This table records the mean nearest-neighbour distance, electron affinity, band gap and surface energy obtained for 14 films with (001) faces that contain oxygen. All values were calculated with r2SCAN in VASP.

| crystal | crystal structure | film | mean nearest-neighbour distance (Å) | electron affinity (eV) | band gap (eV) | surface energy (J/m²) |
|---|---|---|---|---|---|---|
| GeSnO4(001) | I4_1/a | 8.0 Å | 1.832 | 6.34 | 1.9 | 0.82 |
| GeO2(001) | rutile | 5.8 Å | 1.791 | 5.52 | 3.0 | 1.40 |
| SiGeO4(001) | P2_1 | 21.1 Å | 1.646 | 4.86 | 3.5 | 1.74 |
| Sc2TaNbO8(001) | Immm | 3.4 Å | 2.011 | 4.08 | 2.6 | 1.07 |
| TiO2(001) | Pnma | 9.0 Å | 1.845 | 3.89 | 3.0 | 0.86 |
| BiPO4(001) | Cmcm | 3.6 Å | 1.648 | 3.83 | 3.6 | 0.45 |
| BaCuO2(001) | Cmcm | 4.0 Å | 2.016 | 3.25 | 0.6 | 0.71 |
| YAsO4(001) | I4_1/a | 11.1 Å | 1.804 | 3.15 | 4.5 | 0.92 |
| ZrO2(001) | P2_1/c | 5.2 Å | 1.991 | 3.00 | 4.4 | 1.37 |
| NaSbO2(001) | C2/c | 10.9 Å | 2.049 | 2.90 | 2.0 | 0.48 |
| MgSiO3(001) | C2/c | 9.8 Å | 1.679 | 2.67 | 3.8 | 1.26 |
| SrWO4(001) | I4_1/a | 5.9 Å | 1.911 | 2.45 | 4.9 | 0.52 |
| MgO(001) | rock salt | 8.3 Å | 2.090 | 1.20 | 4.2 | 1.10 |
| Y2HfO5(001) | Cmcm | 5.4 Å | 2.066 | 1.14 | 3.0 | 1.51 |

The highest surface energy was found for SiGeO4(001), at 1.74 J/m². The lowest surface energy belonged to BiPO4(001), at 0.45 J/m². Comparing surface energy with band gap for these crystals gave no clear tendency in either direction. The mean surface energy was 1.32 J/m² for the 3 crystals that contain germanium, and 0.93 J/m² for the rest.